## Crystals of space group R3 that contain oxygen: Young's modulus, lattice parameter a and longitudinal speed of sound

For 16 crystals of space group R3 that contain oxygen, the Young's modulus, lattice parameter a and longitudinal speed of sound were calculated in LAMMPS at the rigid-ion Morse level and are listed in the table.

| crystal | Young's modulus (GPa) | a (Å) | longitudinal speed of sound (km/s) |
|---|---|---|---|
| Mg2ZrTiO6 | 184.68 | 5.250 | 7.715 |
| AlFe3O6 | 309.09 | 4.894 | 8.740 |
| SrTiFe2O6 | 197.14 | 5.268 | 7.320 |
| MgZnGe2O6 | 232.38 | 4.948 | 7.433 |
| Sc3AlO6 | 268.11 | 5.178 | 9.540 |
| ZrTiCoNiO6 | 178.60 | 5.239 | 6.842 |
| Zn4Si3GeO12 | 243.58 | 4.895 | 7.809 |
| Ti2AlCuO6 | 211.52 | 4.957 | 7.744 |
| ZrMn2SnO6 | 231.75 | 5.402 | 7.155 |
| ScAl3O6 | 291.76 | 4.884 | 9.976 |
| CaSc2ZrO6 | 208.41 | 5.463 | 8.236 |
| Zr2FeCuO6 | 188.72 | 5.301 | 6.520 |
| Mg2SiGeO6 | 230.10 | 4.888 | 8.564 |
| MgTi2NiO6 | 209.73 | 5.085 | 7.986 |
| Mg2ZrSiO6 | 192.16 | 5.136 | 7.859 |
| BaZrFe2O6 | 179.26 | 5.472 | 6.382 |

The highest Young's modulus in the table belongs to AlFe3O6 (309.09 GPa), the lowest to ZrTiCoNiO6 (178.60 GPa). Sorting by longitudinal speed of sound roughly sorts by Young's modulus too: a higher longitudinal speed of sound mostly goes with a higher Young's modulus. Mg2ZrSiO6 and ZrMn2SnO6 break the pattern. Mg2ZrSiO6 has the higher longitudinal speed of sound, 7.859 km/s to 7.155 km/s, but its Young's modulus is lower, 192.16 GPa to 231.75 GPa. The longitudinal speed of sound hardly separates Mg2ZrTiO6 (7.715 km/s) from Zn4Si3GeO12 (7.809 km/s). The Young's modulus does, at 184.68 GPa against 243.58 GPa. The mean Young's modulus is 270.12 GPa for the 4 crystals that contain aluminium and 206.38 GPa for all others.